Here we look at 10 arsenic-doped crystals that contain sulfur. For each one, the gap between filled and empty levels and maximum atomic spin moment were computed with HSE06@PBE, using GPAW, and the results are collected in the table. The geometry of each crystal comes from an earlier relaxation with PBE, a separate method.

\begin{tabular}{lrrrr}
\hline
crystal & crystal structure & defect & gap between filled and empty levels (eV) & max. spin moment of an atom (μB) \\
\hline
Cs2Na2TeS & P4mm & As-doped, cell of 24 atoms & 1.0 & 0.26 \\
Ba2SnS4 & P2\_1/c & As-doped, cell of 28 atoms & 1.3 & 0.26 \\
CaS & R-3m & As-doped, +1.2\% biaxial strain in the (111) plane, cell of 32 atoms & 0.9 & 0.25 \\
LiGaS2 & I-42d & As-doped, cell of 32 atoms & 1.4 & 0.29 \\
Li2CdSnS4 & Pmn2\_1 & As-doped, cell of 32 atoms & 1.6 & 0.29 \\
Al4Te2SeS & Pm & As-doped, cell of 32 atoms & 0.5 & 0.21 \\
NaLi2PS4 & I-4 & As-doped, cell of 32 atoms & 1.3 & 0.28 \\
Al2S3 & P6\_1 & As-doped, cell of 30 atoms & 1.5 & 0.25 \\
Ga4GeS8 & C2/m & As-doped, cell of 39 atoms & 0.9 & 0.25 \\
S & P3\_221 & As-doped, cell of 27 atoms & 1.7 & 0.28 \\
\hline
\end{tabular}

Sort the rows by maximum atomic spin moment and the gap between filled and empty levels mostly climbs along with it, so a larger maximum atomic spin moment usually means a larger gap between filled and empty levels. As-doped Cs2Na2TeS and As-doped Al2S3 run against this tendency. As-doped Cs2Na2TeS has the larger maximum atomic spin moment of the two (0.26 μB and 0.25 μB), while its gap between filled and empty levels is smaller (1.0 eV and 1.5 eV). Start by finding the ends of the range. As-doped S has the largest gap between filled and empty levels in the table, 1.7 eV, and As-doped Al4Te2SeS has the smallest gap between filled and empty levels, 0.5 eV.